Results for point defects in crystals that contain nickel: distance to the site's neighbours and change in volume per atom

We calculated the distance to the site's neighbours and change in volume per atom of 7 point defects in crystals that contain nickel with PBEsol in VASP 6.6.1. The table reports the results.

```json
[
  {"crystal": "La2MgNi2", "crystal structure": "P4/mbm", "defect": "25% Zn", "mean distance to neighbours (Å)": 2.599, "change in volume (%)": 4.5},
  {"crystal": "GeNi2O4", "crystal structure": "spinel", "defect": "B-doped, cell of 28 atoms", "mean distance to neighbours (Å)": 1.536, "change in volume (%)": -5.1},
  {"crystal": "Al2CoNi", "crystal structure": "P4/mmm", "defect": "25% Pt", "mean distance to neighbours (Å)": 2.559, "change in volume (%)": 3.7},
  {"crystal": "YNi4B", "crystal structure": "P6/mmm", "defect": "16.7% C", "mean distance to neighbours (Å)": 1.967, "change in volume (%)": -0.3},
  {"crystal": "NiSi2", "crystal structure": "fluorite", "defect": "25% Co", "mean distance to neighbours (Å)": 2.302, "change in volume (%)": -1.9},
  {"crystal": "Al3CoNi2", "crystal structure": "P-3m1", "defect": "Zn-doped, cell of 36 atoms", "mean distance to neighbours (Å)": 2.567, "change in volume (%)": 1.4},
  {"crystal": "CoNi3Si8", "crystal structure": "Pm-3m", "defect": "Fe-doped, cell of 48 atoms", "mean distance to neighbours (Å)": 2.292, "change in volume (%)": -0.3}
]
```

The distance to the site's neighbours ranges from 1.536 Å for B-doped GeNi2O4 to 2.599 Å for La2MgNi2 with 25% Zn. On the whole, the crystals with the larger change in volume per atom are also those with the larger distance to the site's neighbours. One exception is YNi4B with 16.7% C. Its change in volume per atom of −0.3 % exceeds the −1.9 % of NiSi2 with 25% Co, but its distance to the site's neighbours (1.967 Å) is smaller than that of NiSi2 with 25% Co (2.302 Å). Of the crystals in the table, 3 contain cobalt. Their distance to the site's neighbours averages 2.473 Å, against 2.101 Å for the others.